### Table of calculated Debye temperature, elastic constant C11, longitudinal speed of sound and mean nearest-neighbour distance: elemental crystals

Listed below are the Debye temperature, elastic constant C11, longitudinal speed of sound and mean nearest-neighbour distance of 10 elemental crystals, as calculated with PET-MAD-S 1.6 in UPET.

```
crystal,structure,elastic Debye temperature (K),C11 (GPa),longitudinal speed of sound (km/s),mean nearest-neighbour distance (Å)
Al,P6_3/mmc,446.3,139,6.769,2.82
Ru,fcc,487.3,381,6.095,2.68
Rh,fcc,474.8,388,5.916,2.69
Mg,fcc,351.6,47,5.794,3.19
Ti,fcc,274.0,95,5.019,2.93
Ir,fcc,387.7,474,4.807,2.72
Cu,fcc,325.5,164,4.554,2.53
Zr,fcc,188.2,76,3.839,3.22
Ag,fcc,220.6,107,3.477,2.91
Ta,bcc,187.9,167,3.331,2.87
```

The highest Debye temperature in the table is found for Ru (487.3 K), and the lowest Debye temperature for Ta (187.9 K). In most cases, the Debye temperature is higher where the longitudinal speed of sound is higher. An exception to this tendency is provided by Al and Ru: Al has the higher longitudinal speed of sound of the two (6.769 km/s against 6.095 km/s), yet its Debye temperature (446.3 K) is lower than that of Ru (487.3 K).